Calculated elastic constant C11, elastic constant C12 and mean nearest-neighbour distance of crystals of space group Pm-3m

We calculated the elastic constant C11, elastic constant C12 and mean nearest-neighbour distance of 9 crystals of space group Pm-3m with PET-OMAD-S in UPET 0.3.1 and list the results below. The column of mean atomic mass is fixed by the composition and does not depend on the calculations.

```
crystal	C11 (GPa)	mean atomic mass (u)	C12 (GPa)	mean nearest-neighbour distance (Å)
Ta3AlC	343	116.4	145.5	2.295
La3InN	125	109.1	37.2	2.759
Hf4C3N	540	95.5	90.4	2.290
La3AlN	128	91.5	32.7	2.743
TeSe7	119	85.0	48.6	2.835
Sc3AlPb	149	73.8	1.4	2.739
NbO	475	54.5	117.4	2.097
TiNb3N4	630	47.8	147.0	2.174
SrB6	388	21.8	3.9	1.890
```

At the top of the elastic constant C11 scale stands TiNb3N4 with 630 GPa, at the bottom TeSe7 with 119 GPa. Ordered by mean nearest-neighbour distance, the crystals fall roughly into the reverse order of elastic constant C11. Compared with SrB6, Hf4C3N has a larger mean nearest-neighbour distance (2.290 Å against 1.890 Å) but a higher elastic constant C11 (540 GPa against 388 GPa), contrary to the trend. A mean elastic constant C11 of 207 GPa is found for the 3 crystals that contain aluminium, compared with 380 GPa for all others.